## Crystals of the CsCl type: calculated maximum zone-centre phonon frequency without LO shift, heat capacity at 300 K and Grüneisen parameter

The following table summarises the maximum zone-centre phonon frequency without LO shift, heat capacity at 300 K and Grüneisen parameter obtained so far for 17 crystals of the CsCl type. Every value comes from a calculation with PBEsol, run in Quantum ESPRESSO 7.5.

```
crystal  max. phonon at Γ, no LO shift (cm⁻¹)  isobaric heat capacity at 300 K (J/(K·mol of atoms))  Grüneisen parameter at 300 K
CdAg                                   137.84                                                  25.9                           2.8
GaRu                                   223.17                                                  24.6                           2.4
MgAu                                   204.01                                                  24.7                           2.3
MnSi                                   360.08                                                  22.7                           2.3
ScPd                                   167.70                                                  25.0                           2.1
YAu                                    105.23                                                  25.6                           2.1
AlIr                                   292.24                                                  22.7                           2.1
CaHg                                   133.04                                                  25.5                           1.7
ScIr                                   212.08                                                  23.5                           1.7
TaMo                                   229.61                                                  24.1                           1.7
ScRu                                   219.74                                                  24.3                           1.7
ZrOs                                   185.89                                                  23.9                           1.6
ScNi                                   199.08                                                  24.5                           1.6
ScAl                                   290.79                                                  23.3                           1.6
BaHg                                    74.35                                                  26.0                           1.5
YCd                                    130.24                                                  25.5                           1.4
BaZn                                   108.82                                                  25.6                           1.1
```

The maximum zone-centre phonon frequency without LO shift ranges from 74.35 cm⁻¹ for BaHg up to 360.08 cm⁻¹ for MnSi. On the whole, crystals with a higher maximum zone-centre phonon frequency without LO shift tend to have a lower heat capacity at 300 K, although the trend is not without exceptions. This tendency does not hold everywhere. GaRu has a higher maximum zone-centre phonon frequency without LO shift than ZrOs (223.17 cm⁻¹ against 185.89 cm⁻¹), yet its heat capacity at 300 K of 24.6 J/(K·mol of atoms) is higher than the 23.9 J/(K·mol of atoms) of ZrOs.